Table of change in volume per atom, substitution energy and maximum gap near the Fermi level for zinc-doped crystals

We calculated the change in volume per atom, substitution energy and maximum gap near the Fermi level of 12 zinc-doped crystals with PBEsol in Quantum ESPRESSO. The table collects the results.

```
crystal     crystal structure                      defect  change in volume (%)  substitution energy (eV)  max. gap near the Fermi level (eV)
BaLiF3       cubic perovskite  Zn-doped, cell of 40 atoms                  2.61                      5.86                               6.369
ScAlO3                    R32  Zn-doped, cell of 40 atoms                  1.23                      5.79                               4.261
AlN                 rock salt  Zn-doped, cell of 32 atoms                  1.24                      4.53                               4.247
Li2O             antifluorite  Zn-doped, cell of 24 atoms                  7.17                      4.07                               3.611
YGa3N4                  P-43m  Zn-doped, cell of 32 atoms                 −2.79                      3.36                               1.416
GaN                  wurtzite  Zn-doped, cell of 36 atoms                  0.24                      2.45                               1.779
Sc3InN4                  R-3m  Zn-doped, cell of 32 atoms                 −1.20                      0.91                               0.671
Ga4In2As5P               Pmm2  Zn-doped, cell of 24 atoms                 −0.37                      0.68                               0.215
GaIn2P3                  P3m1  Zn-doped, cell of 24 atoms                 −2.48                      0.45                               0.642
CdPbSeS                   R3m  Zn-doped, cell of 28 atoms                 −1.25                      0.25                               0.418
Sc2CdS4                spinel  Zn-doped, cell of 28 atoms                 −1.92                     −0.19                               0.701
Sc2CdO4                   R3m  Zn-doped, cell of 28 atoms                 −2.65                     −0.71                               3.084
```

The crystals with a higher substitution energy mostly also have a larger change in volume per atom. Zn-doped YGa3N4 runs against this tendency: its substitution energy is higher than that of Zn-doped CdPbSeS (3.36 eV vs. 0.25 eV), but its change in volume per atom is smaller (−2.79 % vs. −1.25 %). Zn-doped ScAlO3 is a further exception: its substitution energy is higher than that of Zn-doped Li2O (5.79 eV vs. 4.07 eV), yet its change in volume per atom is smaller than that of Zn-doped Li2O (1.23 % vs. 7.17 %). The change in volume per atom is largest for Zn-doped Li2O (7.17 %) and smallest for Zn-doped YGa3N4 (−2.79 %). The defects considered are neutral, and the pure elements serve as the reservoirs for exchanged atoms.